Point defects in crystals that contain cobalt compared by maximum atomic spin moment and substitution energy

The table lists the maximum atomic spin moment and substitution energy of 15 point defects in crystals that contain cobalt, calculated with PBEsol in VASP.

```
crystal	crystal structure	defect	max. spin moment of an atom (μB)	substitution energy (eV)
ZrTiCoSi2	I-4m2	Mn-doped, cell of 25 atoms	3.7	2.95
MgCo3O4	P2/m	Fe-doped, cell of 32 atoms	3.4	-0.63
FeCoPt2	P4/mmm	Cu-doped, cell of 32 atoms	3.0	0.47
FeCoNi	I4mm	Mn-doped, cell of 27 atoms	2.9	0.20
Fe2CoPd	P4/mmm	Ga-doped, cell of 32 atoms	2.8	-1.07
FeCo2Si	Heusler	Ni-doped, cell of 32 atoms	2.8	-0.13
Fe9Co7	Pm-3m	Mn-doped, cell of 32 atoms	2.7	0.47
CoO	R-3m	Li-doped, cell of 28 atoms	2.4	-3.08
Ga4FeCo3	P4/mmm	Hg-doped, cell of 32 atoms	1.9	2.28
Co	hcp	Ta-doped, cell of 36 atoms	1.6	-0.20
TaCo2	cubic Laves	Fe-doped, cell of 24 atoms	1.4	0.00
TaAlCo2	Heusler	Pb-doped, cell of 32 atoms	1.0	2.83
CoRu	P4/mmm	Cu-doped, cell of 32 atoms	0.4	0.16
Co3RuSi4	R3	As-doped, cell of 32 atoms	0.2	1.22
GaCo	CsCl type	Si-doped, cell of 32 atoms	0.2	-0.48
```

The values show no clear connection between substitution energy and maximum atomic spin moment. The substitution energy ranges from -3.08 eV for Li-doped CoO to 2.95 eV for Mn-doped ZrTiCoSi2. All defects are taken as neutral. Their energies refer to atoms exchanged with the pure elements.